# Crystals of four elements and their density of states near the Fermi level and degree of spin polarisation near the Fermi level

For 8 crystals of four elements, we calculated the density of states near the Fermi level and degree of spin polarisation near the Fermi level with LDA as implemented in SIESTA 5.4.2. All structures were first relaxed with PBEsol, a method other than the one used here.

| crystal | DOS within 0.2 eV of the Fermi level (states/eV per atom) | degree of spin polarisation (%) |
|---|---|---|
| HfTi3CrN5 (I4mm) | 0.368 | 11.36 |
| TaRuPb2O6 (P4/mmm) | 0.368 | 22.08 |
| MnFe2Ni2Pt3 (Cmmm) | 0.997 | 24.45 |
| SrCoCO2 (P4/mmm) | 0.704 | 42.30 |
| Li2HfVO4 (P4/mmm) | 0.284 | 44.09 |
| HfRuPb2O6 (I4/m) | 0.354 | 59.23 |
| Fe2Ni4PdPt (Pmmm) | 0.843 | 59.73 |
| BaSc2FeO6 (R-3) | 0.550 | 100.00 |

The degree of spin polarisation near the Fermi level is highest for BaSc2FeO6 and lowest for HfTi3CrN5. We find no clear link between the degree of spin polarisation near the Fermi level and the density of states near the Fermi level in this set. The 3 crystals that contain iron have a mean degree of spin polarisation near the Fermi level of 61.39 %, compared with 35.81 % for the others. HfRuPb2O6 and Fe2Ni4PdPt match closely in degree of spin polarisation near the Fermi level (59.23 %, 59.73 %) but not in density of states near the Fermi level (0.354 states/eV per atom, 0.843 states/eV per atom).